Using VASP with PBEsol, the density of states near the Fermi level, maximum shift of a host atom and defect formation energy were calculated for 9 oxygen interstitials, and the results are collected below.

| crystal | crystal structure | defect | DOS within 0.4 eV of the Fermi level (states/eV per atom) | max. shift of a host atom (Å) | defect formation energy (eV) |
|---|---|---|---|---|---|
| Hf2IrRe | Heusler | O interstitial, cell of 33 atoms | 0.25 | 0.38 | -1.79 |
| Hf4C3N | Pm-3m | O interstitial, cell of 33 atoms | 0.18 | 0.29 | 0.65 |
| Ba3Ti2TaO9 | P4/mmm | O interstitial, cell of 31 atoms | 0.00 | 1.02 | -0.20 |
| La2BiO2 | I4/mmm | O interstitial, cell of 26 atoms | 0.14 | 0.40 | -2.62 |
| ReB2 | P6_3/mmc | O interstitial, cell of 55 atoms | 0.20 | 0.50 | 2.88 |
| K2W3O9 | P-3m1 | O interstitial, cell of 43 atoms | 0.33 | 0.03 | 4.00 |
| ZrTaB4 | P6/mmm | O interstitial, cell of 25 atoms | 0.21 | 0.23 | 1.72 |
| MoB | Cmcm | O interstitial, cell of 29 atoms | 0.41 | 0.29 | 2.99 |
| Hf2TiC3 | P-3m1 | O interstitial, cell of 25 atoms | 0.17 | 0.24 | 1.06 |

- Defect formation energy and density of states near the Fermi level broadly go together in this set, with a higher defect formation energy usually matched by a higher density of states near the Fermi level.
- The tendency does not hold for the O interstitial in Hf2TiC3 compared with the O interstitial in Hf2IrRe. Although the defect formation energy of the O interstitial in Hf2TiC3 is higher, 1.06 eV as opposed to -1.79 eV, its density of states near the Fermi level of 0.17 states/eV per atom is lower than the 0.25 states/eV per atom of the O interstitial in Hf2IrRe.
- Of all entries, the density of states near the Fermi level is highest for the O interstitial in MoB, at 0.41 states/eV per atom, and lowest for the O interstitial in Ba3Ti2TaO9, at 0.00 states/eV per atom.

Each defect is taken to be neutral, and the reference for exchanged atoms is the pure elements.